The values in the table come from MACE-MPA-0 calculations in MACE and give the density and minimum optical phonon frequency of 8 crystals that contain antimony.

```
crystal     structure  density (g/cm³)  min. optical phonon at Γ (cm⁻¹)
Li3Sb           Fm-3m            3.356                           154.74
Al2Ga2Sb3N         Pm            4.778                           -85.27
Al2GaInSb4         Cm            4.812                            43.28
B2SbP           P-4m2            4.854                           151.92
In3Sb2As         Imm2            5.406                            45.85
GaSb2            Pa-3            6.621                            23.55
BaMoSb2        I4/mmm            6.813                          -125.67
Cu2AuSbO4        P2/m            7.658                           -96.34
```

In most cases, a crystal with a higher minimum optical phonon frequency has a lower density. Compared with Al2Ga2Sb3N, In3Sb2As has a higher minimum optical phonon frequency, 45.85 cm⁻¹ against -85.27 cm⁻¹, but a density that is higher, 5.406 g/cm³ against 4.778 g/cm³. Cu2AuSbO4 has the highest density in the table, 7.658 g/cm³, and Li3Sb has the lowest, 3.356 g/cm³. Whenever the table shows a negative phonon frequency, the value corresponds to an imaginary frequency and signals that this form of the structure is not stable.